# Volume per atom and density of crystals of space group P6_3mc from calculation

I ran PET-MAD-S 1.6+D3(BJ) calculations in UPET for 11 crystals of space group P6_3mc, and the table gives the volume per atom and density that came out of them. The mean atomic mass is not a result of the calculations. It follows from the formula.

| crystal | mean atomic mass (u) | volume per atom (Å³) | density (g/cm³) |
|---|---|---|---|
| PbI2 | 153.67 | 42.672 | 5.98 |
| WTeSe | 130.14 | 22.817 | 9.47 |
| GaTe | 98.66 | 30.241 | 5.42 |
| ZnTe | 96.49 | 27.971 | 5.73 |
| Ga2TeSe | 86.50 | 27.262 | 5.27 |
| GaSe | 74.35 | 24.396 | 5.06 |
| Ga3As2P | 65.00 | 21.591 | 5.00 |
| SnS2 | 60.94 | 22.956 | 4.41 |
| AlSe | 52.98 | 24.884 | 3.54 |
| GaS | 50.89 | 21.373 | 3.95 |
| Al2InN3 | 35.13 | 11.947 | 4.88 |

Of all the crystals here, PbI2 has the largest volume per atom (42.672 Å³), while Al2InN3 has the smallest (11.947 Å³). On the whole, the volume per atom is larger where the mean atomic mass is higher, though not in every case. The tendency does not hold for WTeSe and Ga2TeSe. The mean atomic mass of WTeSe is 130.14 u and that of Ga2TeSe is 86.50 u, but the volume per atom of WTeSe, 22.817 Å³, is smaller than the 27.262 Å³ of Ga2TeSe. A further exception is Ga3As2P. Its mean atomic mass is higher than that of AlSe (65.00 u against 52.98 u), yet its volume per atom is smaller (21.591 Å³ against 24.884 Å³).